### Table of density of states near the Fermi level, maximum atomic spin moment and degree of spin polarisation near the Fermi level for crystals of three elements

This table collects density of states near the Fermi level, maximum atomic spin moment and degree of spin polarisation near the Fermi level for 12 crystals of three elements, all obtained from PW91 calculations in SIESTA 5.4.2.

| crystal | structure | DOS within 0.2 eV of the Fermi level (states/eV per atom) | max. spin moment of an atom (μB) | degree of spin polarisation (%) |
|---|---|---|---|---|
| La2MnGa6 | Fm-3m | 0.34 | 3.15 | 2 |
| CoAg2Sn | Pmm2 | 0.78 | 1.59 | 61 |
| CaMnBi2 | P4/nmm | 0.69 | 4.06 | 25 |
| Co2SiGe | Pmn2_1 | 0.49 | 0.42 | 29 |
| CdCu3O4 | P3m1 | 1.05 | 0.08 | 5 |
| Fe2PI | P-6m2 | 1.12 | 2.29 | 36 |
| InCoO3 | P6_3/mmc | 0.62 | 1.47 | 81 |
| Al5CoW2 | P4/mmm | 0.42 | 1.39 | 60 |
| Co3Cu3Sn2 | R-3m | 0.68 | 1.54 | 47 |
| MnInO3 | P6_3/mmc | 0.13 | 3.69 | 85 |
| Co2NiPt | P3m1 | 0.90 | 1.80 | 62 |
| Cs2CuF6 | Fm-3m | 0.61 | 0.45 | 100 |

CaMnBi2 has the largest maximum atomic spin moment in the table, 4.06 μB, and CdCu3O4 the smallest, 0.08 μB. No clear relation between the maximum atomic spin moment and the density of states near the Fermi level is apparent in these data. For the 3 crystals that contain manganese, the mean maximum atomic spin moment is 3.63 μB, compared with 1.23 μB for the others.